## Comparing band gap and maximum zone-centre phonon frequency without LO shift in crystals that contain lead

What the table holds is the band gap and maximum zone-centre phonon frequency without LO shift of 6 crystals that contain lead, and every value comes from a PBE calculation run in Quantum ESPRESSO 7.5.

| crystal | structure | band gap (eV) | max. phonon at Γ, no LO shift (cm⁻¹) |
|---|---|---|---|
| AgPb | CsCl type | 0.0 | 74.8 |
| PbTe | zinc blende | 0.6 | 100.8 |
| CdPbSeS | P6_3mc | 1.1 | 208.2 |
| WPb2 | P6_222 | 0.0 | 147.0 |
| CaPbO2 | Pmma | 1.5 | 306.3 |
| SiPb3O | Pm-3m | 0.0 | 105.4 |

Most of the time, the crystal with the higher maximum zone-centre phonon frequency without LO shift is also the one with the larger band gap. Take WPb2 and PbTe, though. The maximum zone-centre phonon frequency without LO shift of WPb2 is higher, 147.0 cm⁻¹ to 100.8 cm⁻¹, but its band gap, at 0.0 eV, is smaller than the 0.6 eV of PbTe.